### Bulk modulus and mean nearest-neighbour distance of crystals that contain gold

For 14 crystals that contain gold, the bulk modulus and mean nearest-neighbour distance below were computed with SevenNet-0 using SevenNet.

```
crystal             bulk modulus (GPa)  mean nearest-neighbour distance (Å)
TiAu3Pt5 (Imm2)                  206.9                               2.7645
K4AgAuBiSb (Cm)                   13.8                               3.1748
AgAuPt2 (Pmm2)                   173.4                               2.8172
NiAu2Pd3Sn2 (Pmm2)               136.3                               2.7949
K4AuPd3Pb4 (C222)                 28.7                               3.0303
In6CoCu2Au3 (P2/m)                78.9                               2.7170
CaCuAuSn2 (P1)                    55.7                               2.7796
CuAuSn8 (C222)                    48.0                               2.8328
AlCoAu (P3m1)                    161.1                               2.5631
Sc2Ta2AgAu (Cm)                  116.8                               2.9349
Ni5Au3 (I4/mmm)                  187.8                               2.6405
AgAu2Sn3 (R-3c)                   68.6                               2.8885
In6Co2CuAu3 (P2/m)                83.8                               2.7432
RbSrAu10 (P6/mmm)                 77.1                               2.9354
```

At the extremes of bulk modulus stand TiAu3Pt5 with 206.9 GPa and K4AgAuBiSb with 13.8 GPa. Crystals with a larger mean nearest-neighbour distance mostly have a lower bulk modulus. AgAuPt2 goes against this: its mean nearest-neighbour distance is larger than that of In6CoCu2Au3 (2.8172 Å against 2.7170 Å), yet its bulk modulus is higher (173.4 GPa against 78.9 GPa). TiAu3Pt5 and In6Co2CuAu3 have nearly the same mean nearest-neighbour distance (2.7645 Å, 2.7432 Å) but clearly different bulk moduli (206.9 GPa, 83.8 GPa).